Here we have 16 gallium-doped crystals. For each one the table gives the substitution energy, change in volume per atom and distance to the site's neighbours. These are calculated values, from r2SCAN+D3(BJ)-ATM runs in the unnamed code.

```
crystal	crystal structure	defect	substitution energy (eV)	change in volume (%)	mean distance to neighbours (Å)
Ba2In2O5	Ima2	Ga-doped, cell of 36 atoms	-0.2	-1.92	2.1298
CuAgHgSiSe4	I-4	Ga-doped, cell of 32 atoms	0.0	-0.52	2.6062
Mg2Zn2Hg3Te7	Cm	Ga-doped, cell of 28 atoms	1.0	1.32	2.7401
ZnCu2GeTe4	I-4	Ga-doped, cell of 40 atoms	-1.0	-0.32	2.6262
SiC	zinc blende	Ga-doped, cell of 54 atoms	2.7	0.74	1.9894
WSiC2	P3m1	Ga-doped, cell of 48 atoms	1.0	0.82	2.0220
Si2GeSnC2	Imm2	Ga-doped, cell of 30 atoms	0.4	0.80	2.0098
WMo2Si6	C222	Ga-doped, cell of 36 atoms	0.2	0.52	2.6300
NbInO4	P2/c	Ga-doped, cell of 24 atoms	-0.1	-3.11	2.0316
ZnCu2SiSe4	I-4	Ga-doped, cell of 32 atoms	1.6	1.41	2.5470
In6AsP5	C222	Ga-doped, cell of 24 atoms	-0.1	-1.91	2.4161
In2Si2O7	Fd-3m	Ga-doped, cell of 44 atoms	4.7	2.06	1.9559
Al6InSb7	R3m	Ga-doped, cell of 56 atoms	-0.1	-0.73	2.6362
CdSnO3	Pnma	Ga-doped, cell of 40 atoms	1.9	-1.21	2.0066
ZnCu2SiS4	Pmn2_1	Ga-doped, cell of 32 atoms	0.2	1.02	2.2640
V3Ge	Pm-3n	Ga-doped, cell of 32 atoms	0.7	0.16	2.6524
```

There is a trend here. As the substitution energy goes up, the change in volume per atom tends to go up too. Expect some exceptions. The trend does not hold for every pair. Compare Ga-doped CdSnO3 with Ga-doped ZnCu2SiS4. The substitution energy of Ga-doped CdSnO3 is 1.9 eV, that of Ga-doped ZnCu2SiS4 is 0.2 eV. But the change in volume per atom of Ga-doped CdSnO3 is smaller, at -1.21 % against 1.02 %. Start with the extremes. Ga-doped In2Si2O7 has the highest substitution energy in the table, at 4.7 eV. Ga-doped ZnCu2GeTe4 has the lowest, at -1.0 eV. Each defect is neutral. The energy counts atoms as taken from or given to the pure elements.